Band gap and volume per atom of crystals that contain oxygen

The table below lists the band gap and volume per atom of 10 crystals that contain oxygen, calculated with HISS in the unnamed plane-wave code.

```
crystal     structure  band gap (eV)  volume per atom (Å³)
YAl3O6             R3           8.13                   9.5
HfGeO4         I4_1/a           7.37                  10.2
La3YO6             Cm           6.06                  15.6
HfSnO4           Cmmm           5.28                  12.1
LiLaO2       P6_3/mmc           5.21                  17.7
Nb2O5            C2/m           4.56                  13.7
AlGa2Cu3O6       C2/m           3.84                  10.5
Bi2SeO2        I4/mmm           1.51                  18.2
RuO2           rutile           0.00                  10.2
CoNiO2           R-3m           0.00                   9.4
```

I don't see a clear connection between the band gap and the volume per atom in these results. The band gap is almost the same for HfSnO4 and LiLaO2, 5.28 eV and 5.21 eV, while the volume per atom differs clearly, 12.1 Å³ against 17.7 Å³.